**Crystals that contain oxygen: calculated band gap and refractive index**

Table 1 gives calculated values of band gap and refractive index for 9 crystals that contain oxygen. The calculations used PBEsol and were run in VASP.

```
crystal,structure,band gap (eV),long-wavelength refractive index
K2TaNbO6,I4mm,1.78,2.4
Sr2ZrPdO6,Fm-3m,1.37,2.5
AlGa2InO6,R3,2.62,2.1
Na2GeTeO6,R3,2.94,1.8
B3BiO6,C2,3.87,1.9
TiZnO3,R3c,2.84,2.5
ZrTiGe2O6,Fm-3m,1.65,3.0
ZrSi2GeO8,C2/m,2.96,2.1
ZrSiO4,Pmmm,1.44,2.2
```

Of the crystals listed, B3BiO6 has the largest band gap, at 3.87 eV. The smallest band gap belongs to Sr2ZrPdO6, at 1.37 eV. Crystals with a higher refractive index tend to have a smaller band gap. The trend does not hold for TiZnO3 relative to ZrSiO4. The refractive index is higher for TiZnO3 (2.5) than for ZrSiO4 (2.2). The band gap of TiZnO3 (2.84 eV) is nonetheless larger than that of ZrSiO4 (1.44 eV). Crystals that contain zirconium number 4 in this table. Their mean band gap is 1.85 eV, compared with 2.81 eV for the others.